## Elastic constant C33, Debye temperature and elastic constant C12 for a set of crystals that contain zirconium

This table holds calculated values of the elastic constant C33, Debye temperature and elastic constant C12 for 13 crystals that contain zirconium. All calculations used PBEsol and were run in the unnamed plane-wave code.

\begin{tabular}{lrrr}
\hline
crystal & C33 (GPa) & elastic Debye temperature (K) & C12 (GPa) \\
\hline
ZrMoN2 (P4/mmm) & 625.2 & 590.9 & 329 \\
ZrTi5O6 (P-62m) & 425.2 & 746.8 & 138 \\
ZrAlCN (R3m) & 448.5 & 646.9 & 134 \\
ZrTiNb2N4 (I-4m2) & 677.0 & 698.2 & 134 \\
MgZrN2 (P3m1) & 342.7 & 533.9 & 123 \\
ZrO2 (I4/m) & 196.3 & 393.6 & 118 \\
ScZrN2 (R-3m) & 446.8 & 790.6 & 118 \\
ZrVC (R3m) & 208.6 & 433.8 & 110 \\
Zr3N (R-3c) & 234.8 & 408.1 & 96 \\
Zr2CoAuSn2 (R3m) & 225.8 & 325.3 & 95 \\
Zr2AlSb3 (P-4m2) & 189.3 & 364.8 & 69 \\
ZrHfSi2S8 (I-4m2) & 234.5 & 405.7 & 31 \\
ZrSF2 (P4/mmm) & 317.8 & 442.3 & 11 \\
\hline
\end{tabular}

The Debye temperature ranges from 325.3 K for Zr2CoAuSn2 to 790.6 K for ScZrN2. The elastic constant C33 and the Debye temperature broadly follow each other in this table: where one is higher, the other is mostly higher. An example that does not fit is ZrMoN2, whose elastic constant C33 (625.2 GPa) is higher than that of ZrTi5O6 (425.2 GPa), although its Debye temperature (590.9 K) is lower than that of ZrTi5O6 (746.8 K). Averaged over the 6 crystals that contain nitrogen, the Debye temperature is 611.4 K. For the rest it is 444.6 K.

Keep in mind that a calculation like this cannot tell whether each of these crystals can be made, and some are known only on paper.